Crystals of space group R-3m: calculated effective hole mass and effective electron mass

The effective hole mass and effective electron mass of 10 crystals of space group R-3m are tabulated below. I obtained them from calculations with LDA, carried out in FLEUR. I did not relax the structures in this step. They had been relaxed with PBE+D3(BJ) beforehand. I derived the mean atomic mass from each formula. It is not an output of the calculations.

```
crystal  mean atomic mass (u)  hole mass (mₑ)  electron mass (mₑ)
HfIN                    106.5           0.522               1.034
NiO2                     30.2           3.685               1.014
HfNCl                    76.0           0.983               0.972
CaCl2                    37.0           1.115               0.891
ZrNCl                    46.9           0.893               0.884
Sc2Se3                   65.4           0.668               0.515
HgPbI4                  152.6           0.751               0.421
CdPbI4                  137.9           0.865               0.400
MgCl2                    31.7           1.196               0.360
PbI2                    153.7           0.761               0.314
```

I see a tendency for the effective hole mass to run against the mean atomic mass: where the mean atomic mass is higher, the effective hole mass is mostly smaller. Not every crystal fits. Compared with Sc2Se3, CdPbI4 has a higher mean atomic mass (137.9 u versus 65.4 u) but a larger effective hole mass (0.865 mₑ versus 0.668 mₑ). A further counterexample is PbI2 compared with HfIN. The mean atomic mass of PbI2 is higher (153.7 u vs. 106.5 u), while its effective hole mass of 0.761 mₑ is larger than the 0.522 mₑ I computed for HfIN. NiO2 has the largest effective hole mass in the table, at 3.685 mₑ, and HfIN the smallest effective hole mass, at 0.522 mₑ.